## Crystals that contain arsenic compared by band gaps

For 8 crystals that contain arsenic, the table gives band gaps as calculated with HSE06@PBE in GPAW. The crystal structures were relaxed beforehand with another method, PBEsol. Unlike the other columns, the mean atomic mass comes from the formula, not from the calculations.

| crystal | structure | band gap (eV) | mean atomic mass (u) |
|---|---|---|---|
| Al3AsP2 | C222_1 | 2.18 | 36.3 |
| Al2Ga2AsP3 | Fmm2 | 2.09 | 45.2 |
| SiGeAs2O | Cc | 1.31 | 53.3 |
| Cs3As2Cl9 | P-3m1 | 3.22 | 62.0 |
| Ga3AlAs4 | P-4m2 | 1.57 | 67.0 |
| SrZn2As2 | P-3m1 | 1.09 | 73.6 |
| Ga2InAs3 | C222_1 | 0.80 | 79.8 |
| AlIn4SbAs5P | Cm | 0.42 | 84.5 |

Looking at the band gap alone, the range runs from 0.42 eV for AlIn4SbAs5P to 3.22 eV for Cs3As2Cl9. On the whole, the crystals with a larger band gap are those with a lower mean atomic mass, with some exceptions. Cs3As2Cl9 runs against this: its band gap is larger than that of Al2Ga2AsP3 (3.22 eV against 2.09 eV), yet its mean atomic mass, 62.0 u, is higher than the 45.2 u of Al2Ga2AsP3.